For 9 crystals that contain barium, the table gives the minimum direct gaps. These values come from calculations with HSE06@PBE, carried out in GPAW. Before these calculations, the structures had been relaxed with a different method, PBE. The mean atomic mass comes straight from the formula and is not an outcome of the calculations.

\begin{tabular}{lrrr}
\hline
crystal & structure & mean atomic mass (u) & minimum direct gap (eV) \\
\hline
BaSrSb4O12 & P2/m & 50 & 4.49 \\
BaS2 & C2/c & 67 & 2.64 \\
Ba2GeO4 & I4/mmm & 59 & 4.01 \\
Ba3AlAs3 & Cmce & 95 & 1.31 \\
BaSrZr2O6 & Cmmm & 50 & 5.27 \\
Ba4Se3O & Pm-3m & 100 & 2.69 \\
Ba2TaBiO6 & C2/m & 76 & 3.75 \\
Ba2YNbO6 & P4/mmm & 55 & 2.24 \\
BaLiB3S6 & Cc & 34 & 4.02 \\
\hline
\end{tabular}

If we compare the mean atomic mass with the minimum direct gap, the one generally rises as the other falls, though not in every case. Ba2TaBiO6 does not fit this tendency: its mean atomic mass is higher than that of Ba2YNbO6 (76 u against 55 u), yet its minimum direct gap is larger (3.75 eV against 2.24 eV). No crystal in the table exceeds BaSrZr2O6 in minimum direct gap, which reaches 5.27 eV there, and none falls below Ba3AlAs3, at 1.31 eV. The 6 crystals that contain oxygen have a mean minimum direct gap of 3.74 eV, the others one of 2.66 eV.